Using VASP at the r2SCAN+D3(BJ) level, I obtained the electron affinity, ionisation energy and band gap of 6 films that contain chlorine, as listed below. Before these calculations, I relaxed the crystal structures with r2SCAN.

<table>
<tr><th>crystal</th><th>crystal structure</th><th>film</th><th>electron affinity (eV)</th><th>ionisation energy (eV)</th><th>band gap (eV)</th></tr>
<tr><td>Na3BrCl2(110)</td><td>I4/mmm</td><td>11.4 Å</td><td>1.285</td><td>6.839</td><td>5.55</td></tr>
<tr><td>CsTlICl(110)</td><td>P4mm</td><td>10.3 Å</td><td>1.892</td><td>5.184</td><td>3.29</td></tr>
<tr><td>KClO3(010)</td><td>P2_1/m</td><td>11.2 Å</td><td>1.267</td><td>7.024</td><td>5.76</td></tr>
<tr><td>CaCl2(010)</td><td>Pnnm</td><td>9.7 Å</td><td>2.188</td><td>8.117</td><td>5.93</td></tr>
<tr><td>Li2HCl(11-20)</td><td>R-3m</td><td>15.0 Å</td><td>1.416</td><td>5.737</td><td>4.32</td></tr>
<tr><td>CuCl(110)</td><td>zinc blende</td><td>3.8 Å</td><td>3.023</td><td>4.797</td><td>1.77</td></tr>
</table>

The ionisation energy is highest for CaCl2(010), with 8.117 eV, and lowest for CuCl(110), with 4.797 eV. If I list the crystals by ionisation energy, their band gap values come out in the same order, with no exception.